Worked example: basal-plane product of resistivity and mean free path and mean nearest-neighbour distance of crystals of space group R-3m

The table below lists the basal-plane product of resistivity and mean free path and mean nearest-neighbour distance of 16 crystals of space group R-3m, all calculated with r2SCAN in the unnamed plane-wave code.

```json
[
  {"crystal": "Ta3C2", "basal-plane product of resistivity and mean free path (×10⁻¹⁶ Ω m²)": 17.6, "mean nearest-neighbour distance (Å)": 2.1892},
  {"crystal": "CuAuSn", "basal-plane product of resistivity and mean free path (×10⁻¹⁶ Ω m²)": 9.5, "mean nearest-neighbour distance (Å)": 2.6028},
  {"crystal": "Hf2InC", "basal-plane product of resistivity and mean free path (×10⁻¹⁶ Ω m²)": 14.8, "mean nearest-neighbour distance (Å)": 2.4836},
  {"crystal": "Sc2AsS", "basal-plane product of resistivity and mean free path (×10⁻¹⁶ Ω m²)": 14.4, "mean nearest-neighbour distance (Å)": 2.6722},
  {"crystal": "Zr2AlN", "basal-plane product of resistivity and mean free path (×10⁻¹⁶ Ω m²)": 17.4, "mean nearest-neighbour distance (Å)": 2.4482},
  {"crystal": "CoPdO2", "basal-plane product of resistivity and mean free path (×10⁻¹⁶ Ω m²)": 15.5, "mean nearest-neighbour distance (Å)": 1.9193},
  {"crystal": "ZrNiSi4", "basal-plane product of resistivity and mean free path (×10⁻¹⁶ Ω m²)": 34.1, "mean nearest-neighbour distance (Å)": 2.3767},
  {"crystal": "YSi2", "basal-plane product of resistivity and mean free path (×10⁻¹⁶ Ω m²)": 13.3, "mean nearest-neighbour distance (Å)": 2.5953},
  {"crystal": "Li", "basal-plane product of resistivity and mean free path (×10⁻¹⁶ Ω m²)": 9.8, "mean nearest-neighbour distance (Å)": 3.0842},
  {"crystal": "CuAgSn", "basal-plane product of resistivity and mean free path (×10⁻¹⁶ Ω m²)": 10.5, "mean nearest-neighbour distance (Å)": 2.6033},
  {"crystal": "NbVC2", "basal-plane product of resistivity and mean free path (×10⁻¹⁶ Ω m²)": 8.6, "mean nearest-neighbour distance (Å)": 2.1421},
  {"crystal": "Hf2Al3Rh", "basal-plane product of resistivity and mean free path (×10⁻¹⁶ Ω m²)": 15.7, "mean nearest-neighbour distance (Å)": 2.7192},
  {"crystal": "CoPtO2", "basal-plane product of resistivity and mean free path (×10⁻¹⁶ Ω m²)": 14.9, "mean nearest-neighbour distance (Å)": 1.9211},
  {"crystal": "Ba2N", "basal-plane product of resistivity and mean free path (×10⁻¹⁶ Ω m²)": 26.7, "mean nearest-neighbour distance (Å)": 2.7537},
  {"crystal": "Hf2Al3Ir", "basal-plane product of resistivity and mean free path (×10⁻¹⁶ Ω m²)": 15.5, "mean nearest-neighbour distance (Å)": 2.7270},
  {"crystal": "ZrTaC2", "basal-plane product of resistivity and mean free path (×10⁻¹⁶ Ω m²)": 10.9, "mean nearest-neighbour distance (Å)": 2.2672}
]
```

- Of all the crystals in the table, ZrNiSi4 has the largest basal-plane product of resistivity and mean free path, 34.1 ×10⁻¹⁶ Ω m², and NbVC2 the smallest, 8.6 ×10⁻¹⁶ Ω m².
- The mean nearest-neighbour distance does not follow the basal-plane product of resistivity and mean free path in any obvious way here.
- A similar basal-plane product of resistivity and mean free path does not guarantee a similar mean nearest-neighbour distance. For Hf2InC and CoPtO2 the basal-plane product of resistivity and mean free path is 14.8 ×10⁻¹⁶ Ω m² and 14.9 ×10⁻¹⁶ Ω m², but the mean nearest-neighbour distance is 2.4836 Å and 1.9211 Å.
- For the 3 crystals that contain zirconium, the basal-plane product of resistivity and mean free path averages 20.8 ×10⁻¹⁶ Ω m², whereas the remaining crystals have a mean of 14.4 ×10⁻¹⁶ Ω m².